The table below lists the mean nearest-neighbour distance, ionisation energy and electron affinity of 8 films that contain gallium, all calculated with PBE in VASP.

```
crystal,crystal structure,film,mean nearest-neighbour distance (Å),ionisation energy (eV),electron affinity (eV)
AlGaPN(11-20),P3m1,3.5 Å,1.9324,5.518,3.14
Al2GaAsP2(11-20),P3m1,7.9 Å,2.3694,5.458,4.20
Al3Ga2Sb5(11-20),R3m,6.6 Å,2.6890,4.771,4.70
Ga2AsN(11-20),R3m,7.3 Å,2.0657,4.909,4.43
Ga3AlN4(010),Cm,8.0 Å,1.8888,5.738,3.93
GaAs(110),zinc blende,6.1 Å,2.4785,5.005,4.65
Ga2O3(100),C2/m,18.2 Å,1.8881,7.007,5.01
GaAlP2(100),P-4m2,9.7 Å,2.3594,5.506,4.50
```

- The mean nearest-neighbour distance is largest for Al3Ga2Sb5(11-20), at 2.6890 Å, and smallest for Ga2O3(100), at 1.8881 Å.
- The data suggest that the mean nearest-neighbour distance tends to decrease as the ionisation energy increases, even if not every crystal follows this.
- Al2GaAsP2(11-20) goes against this. Its ionisation energy is higher than that of Ga2AsN(11-20) (5.458 eV against 4.909 eV), yet its mean nearest-neighbour distance is larger (2.3694 Å against 2.0657 Å).
- Although the ionisation energy of AlGaPN(11-20) (5.518 eV) is very close to that of Al2GaAsP2(11-20) (5.458 eV), the mean nearest-neighbour distance is quite different: 1.9324 Å against 2.3694 Å.